**The minimum direct gaps of crystals of space group I-4 from calculations**

Below, the table shows the minimum direct gaps of 13 crystals of space group I-4, as we calculate them with HSE06 in VASP. We first relax all structures with PBEsol and then carry out the calculations on them. We do not calculate the mean atomic mass. We take it from the formula of each crystal.

\begin{tabular}{lrr}
\hline
crystal & minimum direct gap (eV) & mean atomic mass (u) \\
\hline
AlInHgTe4 & 1.7 & 122 \\
Cu2HgSnTe4 & 0.3 & 120 \\
GaInCu2Te4 & 1.1 & 103 \\
Cu2HgSnSe4 & 0.2 & 95 \\
Ga4InAs5 & 1.1 & 77 \\
Cu2HgSnS4 & 0.7 & 72 \\
AlGa4As5 & 1.6 & 68 \\
Al2CuAgSe4 & 2.2 & 68 \\
NaAuRe2O8 & 2.5 & 60 \\
ScHf2TaO8 & 5.6 & 59 \\
BaSrHfTiO6 & 4.1 & 55 \\
Cr2AgBiO8 & 2.3 & 46 \\
MgSO4 & 7.4 & 20 \\
\hline
\end{tabular}

Crystals with a larger minimum direct gap tend to have a lower mean atomic mass. Compared with Cu2HgSnS4, AlInHgTe4 goes against the trend. It has a larger minimum direct gap, 1.7 eV instead of 0.7 eV, and still its mean atomic mass of 122 u is higher than the 72 u of Cu2HgSnS4.

Calculations of this kind do not show whether all of these crystals can be made, and some of them exist only on paper.